The table collects LDA results from GPAW for the band gaps of 10 crystals of space group R-3m that contain oxygen. All crystal structures are relaxed beforehand with r2SCAN. The mean atomic mass follows from the formula alone and is not a result of the calculations.

| crystal | mean atomic mass (u) | band gap (eV) |
|---|---|---|
| K2MgC2O6 | 20 | 3.96 |
| Cu2H3ClO3 | 24 | 0.00 |
| NaCoO2 | 28 | 0.75 |
| Cu2H3BrO3 | 29 | 0.00 |
| LiInO2 | 38 | 1.83 |
| Sr3Nb2O8 | 44 | 4.08 |
| GaAgO2 | 52 | 0.62 |
| Ba3As2O8 | 53 | 4.28 |
| Sr3Ta2O8 | 58 | 3.99 |
| Ba3Ta2O8 | 69 | 4.33 |

A larger band gap largely goes together with a higher mean atomic mass, though not for every pair of crystals. Compared with Cu2H3BrO3, K2MgC2O6 has a larger band gap (3.96 eV against 0.00 eV) but a lower mean atomic mass (20 u against 29 u), contrary to the trend. LiInO2 and GaAgO2 form a further counterexample. Although LiInO2 has the larger band gap (1.83 eV versus 0.62 eV), it has a lower mean atomic mass, with 38 u against 52 u for GaAgO2. K2MgC2O6 and Sr3Ta2O8 have nearly the same band gap (3.96 eV and 3.99 eV), but their mean atomic mass differs clearly (20 u against 58 u).

Calculations with LDA usually give band gaps below the measured values.